This data set holds 11 crystals of four elements with their elastic constant C12, elastic constant C13 and Poisson's ratio, all calculated with rVV10 using the unnamed code.

| crystal | structure | C12 (GPa) | C13 (GPa) | Poisson's ratio |
|---|---|---|---|---|
| WMoSe2S2 | P-6m2 | 46.66 | 13.47 | 0.2368 |
| Mo4Te3Se3S2 | P3m1 | 41.80 | 14.32 | 0.2482 |
| Sc3GeSbSe7 | P3m1 | 27.46 | 19.18 | 0.2762 |
| ScSbTe2Se | R3m | 24.80 | 19.87 | 0.2649 |
| ZnGe2SnO5 | P3m1 | 106.06 | 20.72 | 0.3774 |
| SrAlSiH | P3m1 | 38.09 | 21.56 | 0.1936 |
| GeBiSbTe4 | R-3m | 18.05 | 23.88 | 0.2406 |
| SnSb2Te2Se2 | R3m | 22.01 | 24.80 | 0.2600 |
| Bi5SbTe7Se2 | P3m1 | 20.52 | 24.86 | 0.2623 |
| ScGe2SbTe5 | P3m1 | 22.44 | 27.13 | 0.2785 |
| PbAs2Te2Se2 | R-3m | 21.70 | 27.23 | 0.2515 |

Of all entries, ZnGe2SnO5 had the highest Poisson's ratio, at 0.3774, and SrAlSiH the lowest, at 0.1936. Knowing the Poisson's ratio of a crystal here gave no clear indication of its elastic constant C13. The mean Poisson's ratio was 0.2932 for the 4 crystals that contain germanium and 0.2453 for the rest. These calculations did not show whether all of these crystals can be made, and some of them exist only on paper.